# Ionisation energy, minimum direct gap and surface energy of films that contain germanium

Given below are ionisation energy, minimum direct gap and surface energy of 10 films that contain germanium, as calculated with r2SCAN+D3(BJ)-ATM using the unnamed plane-wave code.

| crystal | crystal structure | film | ionisation energy (eV) | minimum direct gap (eV) | surface energy (J/m²) |
|---|---|---|---|---|---|
| Ca2Ge3O8(110) | C2/m | 10.3 Å | 6.8 | 3.8 | 1.13 |
| Si2GeSnC2(11-20) | P3m1 | 7.1 Å | 4.6 | 0.3 | 1.18 |
| ThGeO4(001) | I4_1/a | 14.3 Å | 7.0 | 4.5 | 1.21 |
| Al2SiGeO7(010) | Cm | 11.8 Å | 7.4 | 3.8 | 2.02 |
| SiGeO4(010) | P2_1/c | 8.7 Å | 8.9 | 3.9 | 1.41 |
| CdGeAs2(110) | I-42d | 4.2 Å | 5.6 | 1.2 | 0.58 |
| SiGeN2O(001) | P2_1 | 4.8 Å | 6.7 | 3.2 | 1.76 |
| GeO2(110) | rutile | 12.5 Å | 8.3 | 2.3 | 1.32 |
| Cu2GeS3(010) | Cc | 17.0 Å | 5.1 | 0.7 | 0.63 |
| MgGeN2(100) | Pna2_1 | 11.0 Å | 5.0 | 1.8 | 2.01 |

At 4.5 eV, the minimum direct gap of ThGeO4(001) is the largest in the table. The smallest is that of Si2GeSnC2(11-20), at 0.3 eV. Where the minimum direct gap is larger, the ionisation energy is usually higher as well. Compare Ca2Ge3O8(110) (minimum direct gap 3.8 eV, ionisation energy 6.8 eV) with GeO2(110) (minimum direct gap 2.3 eV, ionisation energy 8.3 eV). Ca2Ge3O8(110) has the larger minimum direct gap, yet the lower ionisation energy. The 6 crystals that contain oxygen have a mean minimum direct gap of 3.6 eV, the others a mean of 1.0 eV.